**Density and minimum optical phonon frequency of crystals that contain magnesium**

For 7 crystals that contain magnesium, the density and minimum optical phonon frequency given below were obtained from r2SCAN calculations carried out in VASP 6.6.1.

| crystal | density (g/cm³) | min. optical phonon at Γ (cm⁻¹) |
|---|---|---|
| CsMg4P3 (P4/mmm) | 2.664 | 44.6 |
| MgAl4CdO8 (F-43m) | 4.417 | 175.2 |
| MgSiN2 (P3m1) | 3.088 | 219.2 |
| Mg2SeS (P-4m2) | 2.725 | 108.7 |
| Mg2PbN2 (P-3m1) | 6.502 | 54.7 |
| Mg2ZrO4 (spinel) | 4.222 | 163.3 |
| MgSiSb2 (P3m1) | 3.987 | 32.2 |

Among these crystals, Mg2PbN2 has the highest density (6.502 g/cm³) and CsMg4P3 the lowest density (2.664 g/cm³). Within this set, the density gives no useful indication of the minimum optical phonon frequency.